# Results for crystals that contain tungsten: volume per atom, density and formation energy

The table below lists the volume per atom, density and formation energy of 13 crystals that contain tungsten, as they were calculated with PBEsol in GPAW. The mean atomic mass listed in the table followed from the formula alone, not from the calculations.

```json
[
  {"crystal": "VCo4W3P4", "structure": "Pm", "volume per atom (Å³)": 11.725, "density (g/cm³)": 11.36, "formation energy (eV/atom)": -0.642, "mean atomic mass (u)": 80},
  {"crystal": "HfW2GeO10", "structure": "Pmm2", "volume per atom (Å³)": 12.550, "density (g/cm³)": 7.36, "formation energy (eV/atom)": -2.193, "mean atomic mass (u)": 56},
  {"crystal": "Re2WMoO12", "structure": "P4mm", "volume per atom (Å³)": 13.400, "density (g/cm³)": 6.54, "formation energy (eV/atom)": -1.894, "mean atomic mass (u)": 53},
  {"crystal": "TiTaW2", "structure": "Pmmm", "volume per atom (Å³)": 16.076, "density (g/cm³)": 15.40, "formation energy (eV/atom)": -0.018, "mean atomic mass (u)": 149},
  {"crystal": "W4Si7Ge", "structure": "Imm2", "volume per atom (Å³)": 13.605, "density (g/cm³)": 10.22, "formation energy (eV/atom)": -0.380, "mean atomic mass (u)": 84},
  {"crystal": "WMoSi2Ge2", "structure": "Amm2", "volume per atom (Å³)": 14.120, "density (g/cm³)": 9.43, "formation energy (eV/atom)": -0.311, "mean atomic mass (u)": 80},
  {"crystal": "Zr5W3Si6Ge2", "structure": "Pmm2", "volume per atom (Å³)": 16.774, "density (g/cm³)": 8.18, "formation energy (eV/atom)": -0.325, "mean atomic mass (u)": 83},
  {"crystal": "Cu2PtWO6", "structure": "R-3", "volume per atom (Å³)": 10.509, "density (g/cm³)": 9.51, "formation energy (eV/atom)": -1.034, "mean atomic mass (u)": 60},
  {"crystal": "NbWMo2Ge8", "structure": "Pmmm", "volume per atom (Å³)": 15.121, "density (g/cm³)": 9.61, "formation energy (eV/atom)": -0.243, "mean atomic mass (u)": 87},
  {"crystal": "WMo5", "structure": "P2/m", "volume per atom (Å³)": 15.378, "density (g/cm³)": 11.94, "formation energy (eV/atom)": -0.006, "mean atomic mass (u)": 111},
  {"crystal": "NbWSi4", "structure": "Cmmm", "volume per atom (Å³)": 13.910, "density (g/cm³)": 7.74, "formation energy (eV/atom)": -0.510, "mean atomic mass (u)": 65},
  {"crystal": "NbAlW", "structure": "P-6m2", "volume per atom (Å³)": 16.418, "density (g/cm³)": 10.24, "formation energy (eV/atom)": 0.175, "mean atomic mass (u)": 101},
  {"crystal": "NbWSe4", "structure": "Cmmm", "volume per atom (Å³)": 21.703, "density (g/cm³)": 7.56, "formation energy (eV/atom)": -0.389, "mean atomic mass (u)": 99}
]
```

The values of the volume per atom spanned the range between Cu2PtWO6, with 10.509 Å³, and NbWSe4, with 21.703 Å³. In most cases, a crystal with a higher mean atomic mass than another also had a larger volume per atom. An exception was found in TiTaW2 and NbWSe4. Although the mean atomic mass was higher for TiTaW2 (149 u) than for NbWSe4 (99 u), the volume per atom of TiTaW2 was smaller: 16.076 Å³ against 21.703 Å³.